What follows is a table of band gap, effective electron mass and effective hole mass for 7 crystals that contain chlorine, computed with AM05 in VASP. All calculations start from structures already relaxed with PBEsol. Mean atomic masses are taken from the formulas rather than calculated.

```json
[
  {"crystal": "Cs2Ge2BrCl5", "structure": "Cmmm", "band gap (eV)": 0.5, "electron mass (mₑ)": 0.1, "hole mass (mₑ)": 0.1, "mean atomic mass (u)": 66.82},
  {"crystal": "Cs2Sn2BrCl5", "structure": "Cmmm", "band gap (eV)": 0.5, "electron mass (mₑ)": 0.1, "hole mass (mₑ)": 0.1, "mean atomic mass (u)": 76.04},
  {"crystal": "Mg2Ge2N3Cl3", "structure": "R3", "band gap (eV)": 1.9, "electron mass (mₑ)": 0.4, "hole mass (mₑ)": 1.4, "mean atomic mass (u)": 34.22},
  {"crystal": "K2Ag4IBrCl4", "structure": "Pm", "band gap (eV)": 2.0, "electron mass (mₑ)": 0.4, "hole mass (mₑ)": 3.4, "mean atomic mass (u)": 71.52},
  {"crystal": "CaH12Cl2O6", "structure": "P321", "band gap (eV)": 5.2, "electron mass (mₑ)": 0.5, "hole mass (mₑ)": 1.8, "mean atomic mass (u)": 10.43},
  {"crystal": "SrClF", "structure": "P4/nmm", "band gap (eV)": 5.8, "electron mass (mₑ)": 0.5, "hole mass (mₑ)": 1.5, "mean atomic mass (u)": 47.36},
  {"crystal": "BaClF", "structure": "P4/nmm", "band gap (eV)": 5.4, "electron mass (mₑ)": 0.6, "hole mass (mₑ)": 1.5, "mean atomic mass (u)": 63.93}
]
```

In general, a larger band gap comes with a larger effective hole mass in this table. SrClF goes against this: its band gap is larger than that of K2Ag4IBrCl4 (5.8 eV against 2.0 eV), yet its effective hole mass is smaller, 1.5 mₑ against 3.4 mₑ.